Crystals that contain arsenic: formation energy, Young's modulus and bulk modulus

For 11 crystals that contain arsenic, the formation energy, Young's modulus and bulk modulus listed here come from calculations with MACE-MPA-0, carried out in MACE.

```
crystal             formation energy (eV/atom)  Young's modulus (GPa)  bulk modulus (GPa)
Fe3Ni3AsP2 (Pm)                         -0.390                 165.84               163.8
Ba2TaAsO6 (Fm-3m)                       -2.615                 159.13               140.5
CrFeAs (P4/nmm)                         -0.057                 138.06               144.4
BaSrAs4O12 (P2/m)                       -1.923                 133.96               104.1
Ga3AsP2 (Imm2)                          -0.410                 107.79                78.3
Al4Ga4AsP3N4 (R3m)                      -0.424                 103.88                89.4
BiSbAsPO10 (P1)                         -1.515                  82.95                58.5
AlIn2As2P (Imm2)                        -0.333                  74.02                67.0
GaAs (NiAs type)                        -0.029                  64.84                70.8
AlIn2As3 (Cm)                           -0.306                  63.32                58.6
MgGeSbAs (P1)                           -0.120                  25.71                39.4
```

MgGeSbAs has the lowest Young's modulus in the table (25.71 GPa), and Fe3Ni3AsP2 the highest (165.84 GPa). In most cases, the crystals with the higher Young's modulus are also the ones with the higher bulk modulus. The comparison between BiSbAsPO10 and GaAs breaks the pattern. The Young's modulus is 82.95 GPa for BiSbAsPO10 and 64.84 GPa for GaAs, but the bulk modulus of BiSbAsPO10, 58.5 GPa, is lower than the 70.8 GPa found for GaAs.